Listed below are 16 crystals that contain arsenic together with their formation energy, volume per atom and band gap. These quantities were computed with r2SCAN, and the calculations were run in VASP.

| crystal | formation energy (eV/atom) | volume per atom (Å³) | band gap (eV) |
|---|---|---|---|
| CsSr2AsCl2 (P-6m2) | -1.94 | 34.5 | 0.7 |
| NbCd2SbAs4 (Pmm2) | -0.05 | 28.3 | 0.0 |
| In3As2P (C222_1) | -0.38 | 27.5 | 0.4 |
| AlBiAsP (R3m) | -0.15 | 27.3 | 0.0 |
| HgSiSbAs (I2_12_12_1) | 0.06 | 27.2 | 0.0 |
| BeCdPb2As4 (I-42m) | -0.09 | 26.5 | 0.0 |
| Mg3Si2GeAs6 (P31m) | -0.24 | 24.4 | 0.0 |
| Si5SnAs8 (Pm) | 0.11 | 24.0 | 0.0 |
| Ga6Cu2AsP3Te4 (Fmm2) | -0.39 | 23.9 | 0.5 |
| GaInAs2 (R-3m) | -0.09 | 20.9 | 0.0 |
| Sc5GaAs6 (P4/mmm) | -1.30 | 20.6 | 0.0 |
| Al6As3P2N (P31m) | -0.71 | 19.4 | 1.3 |
| WAs2 (Cmc2_1) | -0.02 | 17.1 | 0.0 |
| Al2B3As5 (C2) | -0.16 | 17.1 | 1.2 |
| Nb2AsP (Pmm2) | -0.91 | 16.9 | 0.0 |
| B5As4N (R3m) | 0.05 | 12.2 | 0.0 |

In the present set, the band gap offers no clear indication of the volume per atom. The volume per atom ranges from 12.2 Å³ for B5As4N to 34.5 Å³ for CsSr2AsCl2.